The table below lists elastic constant C13, mean nearest-neighbour distance and minimum direct gap for 13 crystals that contain aluminium, calculated with r2SCAN+D3(BJ) in the unnamed code.

```json
[
  {"crystal": "Al2TeSe (R3m)", "C13 (GPa)": 8, "mean nearest-neighbour distance (Å)": 2.5455, "minimum direct gap (eV)": 1.8},
  {"crystal": "Al4Se3S (P3m1)", "C13 (GPa)": 9, "mean nearest-neighbour distance (Å)": 2.4092, "minimum direct gap (eV)": 2.7},
  {"crystal": "Al4TeSeS2 (P3m1)", "C13 (GPa)": 9, "mean nearest-neighbour distance (Å)": 2.4348, "minimum direct gap (eV)": 1.8},
  {"crystal": "Al3Ga2InAs6 (P31m)", "C13 (GPa)": 34, "mean nearest-neighbour distance (Å)": 2.4574, "minimum direct gap (eV)": 1.3},
  {"crystal": "Al3Ga2InP6 (P31m)", "C13 (GPa)": 42, "mean nearest-neighbour distance (Å)": 2.3691, "minimum direct gap (eV)": 2.1},
  {"crystal": "Al2AsP (R3m)", "C13 (GPa)": 43, "mean nearest-neighbour distance (Å)": 2.3889, "minimum direct gap (eV)": 2.6},
  {"crystal": "Al3AsP2 (P3m1)", "C13 (GPa)": 45, "mean nearest-neighbour distance (Å)": 2.3746, "minimum direct gap (eV)": 2.9},
  {"crystal": "Al2O3 (R-3)", "C13 (GPa)": 79, "mean nearest-neighbour distance (Å)": 1.8407, "minimum direct gap (eV)": 7.0},
  {"crystal": "YScAlN3 (P3m1)", "C13 (GPa)": 97, "mean nearest-neighbour distance (Å)": 2.2108, "minimum direct gap (eV)": 1.9},
  {"crystal": "Al3Ga2InN6 (P31m)", "C13 (GPa)": 104, "mean nearest-neighbour distance (Å)": 1.9159, "minimum direct gap (eV)": 2.7},
  {"crystal": "AlN (wurtzite)", "C13 (GPa)": 109, "mean nearest-neighbour distance (Å)": 1.8820, "minimum direct gap (eV)": 5.0},
  {"crystal": "AlInCu2O4 (P-3m1)", "C13 (GPa)": 113, "mean nearest-neighbour distance (Å)": 1.8914, "minimum direct gap (eV)": 1.9},
  {"crystal": "YSc2AlN4 (I4/mmm)", "C13 (GPa)": 128, "mean nearest-neighbour distance (Å)": 2.1360, "minimum direct gap (eV)": 0.7}
]
```

YSc2AlN4 has the highest elastic constant C13, 128 GPa, and Al2TeSe the lowest, 8 GPa. Crystals with a larger mean nearest-neighbour distance mostly have a lower elastic constant C13. The tendency does not hold for YSc2AlN4 and Al2O3. With mean nearest-neighbour distance values of 2.1360 Å and 1.8407 Å, the elastic constant C13 of YSc2AlN4 is higher: 128 GPa against 79 GPa. The 3 entries that contain selenium have an average elastic constant C13 of 9 GPa, compared with 79 GPa for all other entries.